### Crystals that contain chromium: minimum optical phonon frequency and volume per atom

We report here the minimum optical phonon frequency and volume per atom of 11 crystals that contain chromium, each calculated with SevenNet-0 in SevenNet.

```
crystal,min. optical phonon at Γ (cm⁻¹),volume per atom (Å³)
LuCrO3 (R-3c),-131.65,11.03
NbCr2CN2 (P3m1),10.49,9.64
Na2CrCoO4 (P-3m1),54.03,10.70
NbCrMoN3 (Imm2),67.92,10.27
ZrNbCrN3 (I4mm),72.87,10.73
Ti5Cr2N7 (C2/m),82.29,9.41
MnCr4FeS8 (F-43m),91.99,17.90
Cr2NiS4 (spinel),93.57,16.21
YCrO3 (R3c),114.30,11.59
ZnCrGaFe (P4mm),131.36,12.88
VCr2N3 (P-6m2),135.76,8.47
```

MnCr4FeS8 shows the largest volume per atom in the set, 17.90 Å³, and VCr2N3 the smallest, 8.47 Å³. The minimum optical phonon frequency and the volume per atom do not appear to be related in any systematic way here. The table reports imaginary phonon frequencies with a negative sign. A structure showing one or more of them is unstable in its present form.